The following table brings together 7 sheets that contain selenium, with density of states near the Fermi level and net spin moment per atom for each, as calculated with PBE in the program GPAW.

\begin{tabular}{lrr}
\hline
crystal & DOS within 0.2 eV of the Fermi level (states/eV per atom) & net moment per atom (μB) \\
\hline
V3GeSe8 & 0.649 & 0.065 \\
HfVSe3S & 0.453 & 0.190 \\
CoSe & 0.900 & 0.212 \\
Ti2VSe2S4 & 0.486 & 0.134 \\
Zr2VSe2S4 & 0.469 & 0.116 \\
ZrMoTe2Se2 & 0.636 & 0.051 \\
Hf2VSe2S4 & 0.495 & 0.120 \\
\hline
\end{tabular}

The largest net spin moment per atom in the table belongs to CoSe, at 0.212 μB, while ZrMoTe2Se2 sits at the other end with 0.051 μB. In this set of crystals, the net spin moment per atom does not appear to depend in any clear way on the density of states near the Fermi level.